# A table of volume per atom, lattice parameter b and lattice parameter c for crystals of space group P-1 that contain phosphorus

Every value in the table below is a calculated one: the unnamed code was used with PBEsol to obtain the volume per atom, lattice parameter b and lattice parameter c of 8 crystals of space group P-1 that contain phosphorus.

| crystal | volume per atom (Å³) | b (Å) | c (Å) |
|---|---|---|---|
| Al3GaAs2P2 | 22.1 | 7.859 | 8.02 |
| AlGa3As2P2 | 21.7 | 7.842 | 7.94 |
| RuP3 | 15.0 | 5.917 | 8.06 |
| RuP4 | 15.3 | 7.130 | 7.51 |
| Ga3PN2 | 14.2 | 5.848 | 6.06 |
| Na4Ag5P3 | 31.7 | 7.162 | 8.46 |
| Zn2PHO5 | 10.8 | 5.673 | 6.52 |
| NiP2O6 | 12.4 | 8.593 | 9.11 |

A larger lattice parameter b and a larger lattice parameter c tend to go together in these crystals, even if not every crystal fits the pattern. Al3GaAs2P2 and Na4Ag5P3 are an example that does not fit. Although the lattice parameter b of Al3GaAs2P2 is larger (7.859 Å, versus 7.162 Å for Na4Ag5P3), its lattice parameter c is smaller (8.02 Å, versus 8.46 Å).

RuP3 and Ga3PN2 have nearly the same lattice parameter b, 5.917 Å and 5.848 Å, but clearly different values of lattice parameter c: 8.06 Å and 6.06 Å. At one end of the range is NiP2O6, whose lattice parameter b is largest in the table at 8.593 Å, and at the other end is Zn2PHO5, whose lattice parameter b is smallest, at 5.673 Å.

A word of caution: calculations like these say nothing about whether every crystal here can be made, and some of them are known only on paper.